For 6 crystals that contain tellurium, the bulk modulus, density, effective electron mass and shear modulus were calculated with BLYP+D3(BJ), using SIESTA. The results are given in the following table.

| crystal | structure | bulk modulus (GPa) | density (g/cm³) | electron mass (mₑ) | shear modulus (GPa) |
|---|---|---|---|---|---|
| Mg3TeSeS | Imm2 | 48.6 | 3.254 | 0.2 | 14 |
| MgTe | rock salt | 55.7 | 4.994 | 0.2 | 41 |
| Mg2ZnCdTe4 | P3m1 | 42.9 | 4.754 | 0.1 | 13 |
| Zn3TeSeS | Imm2 | 56.8 | 5.064 | 0.1 | 23 |
| ZnTe | P6_222 | 64.8 | 6.368 | 0.1 | 33 |
| Cd3TeSeS | Imm2 | 51.4 | 5.407 | 0.1 | 11 |

On the whole, the density increased with the bulk modulus, so that crystals with a higher bulk modulus mostly had a higher density. This did not hold for Mg3TeSeS and Mg2ZnCdTe4. The bulk modulus of Mg3TeSeS, 48.6 GPa, exceeded that of Mg2ZnCdTe4, 42.9 GPa, but the density of Mg3TeSeS was lower, at 3.254 g/cm³ against 4.754 g/cm³. For the rest of the table the mean density was 5.613 g/cm³, whereas for the 3 crystals that contain magnesium it was 4.334 g/cm³. Among these crystals, Mg3TeSeS had the lowest density (3.254 g/cm³) and ZnTe the highest (6.368 g/cm³).